### Density of states near the Fermi level and Fermi velocity across crystals with the fcc structure

This section reports the density of states near the Fermi level and Fermi velocity of 10 crystals with the fcc structure. The values were computed at the WC level using FLEUR. The crystal structures had been relaxed with PBE before these calculations.

```
crystal  DOS within 0.2 eV of the Fermi level (states/eV per atom)  mean Fermi velocity (×10⁵ m/s)
Pd                                                           2.236                            2.78
Co                                                           1.190                            3.68
Pt                                                           1.874                            4.10
Ta                                                           1.244                            5.51
Ir                                                           0.956                            7.62
Li                                                           0.495                            7.99
Au                                                           0.295                           13.09
In                                                           0.483                           13.61
Sn                                                           0.546                           14.49
Al                                                           0.396                           15.09
```

The table shows a tendency for the Fermi velocity to decrease as the density of states near the Fermi level increases. The tendency does not hold for Sn and Au. Of the two, Sn has the higher density of states near the Fermi level, at 0.546 states/eV per atom compared with 0.295 states/eV per atom. Its Fermi velocity, however, is higher: 14.49 ×10⁵ m/s compared with 13.09 ×10⁵ m/s. The Fermi velocity ranges from 2.78 ×10⁵ m/s for Pd to 15.09 ×10⁵ m/s for Al.